Table of change in volume per atom, distance to the site's neighbours and substitution energy for point defects in crystals that contain germanium

The following entries cover 8 point defects in crystals that contain germanium. Their change in volume per atom, distance to the site's neighbours and substitution energy are calculated values, obtained with rev-vdW-DF2 in Quantum ESPRESSO 7.5.

```
crystal      crystal structure                      defect  change in volume (%)  mean distance to neighbours (Å)  substitution energy (eV)
GeSb2Te2Se2                R3m  Cd-doped, cell of 28 atoms                 -1.27                           2.8738                    -0.463
GeBi2Te4                  R-3m  Br-doped, cell of 28 atoms                  0.24                           3.1971                    -0.338
GeSb4Te7                 P-3m1  Pb-doped, cell of 36 atoms                  0.09                           3.2077                    -0.309
GeSb2Te3S                  R3m  Bi-doped, cell of 28 atoms                  0.59                           3.1466                    -0.198
GeBiSbTe4                  R3m  Ga-doped, cell of 28 atoms                 -0.50                           2.8585                    -0.128
Ge2As2Te5                P-3m1  Sb-doped, cell of 36 atoms                 -1.49                           2.8929                     0.631
Sc4GeTe7                 P-3m1  Sb-doped, cell of 36 atoms                 -0.84                           2.9665                     1.052
Sc2Ge2S5                 P-3m1  Br-doped, cell of 36 atoms                  2.45                           2.9288                     1.169
```

- Across the table, the distance to the site's neighbours does not follow the substitution energy in any evident way.
- Of the crystals listed, Br-doped Sc2Ge2S5 has the highest substitution energy, at 1.169 eV, and Cd-doped GeSb2Te2Se2 the lowest, at -0.463 eV.
- Crystals that contain antimony, 4 in number, show a mean substitution energy of -0.275 eV, compared with 0.629 eV for the rest.

The energies given are for neutral defects, with atoms added or removed by exchange with the pure elements.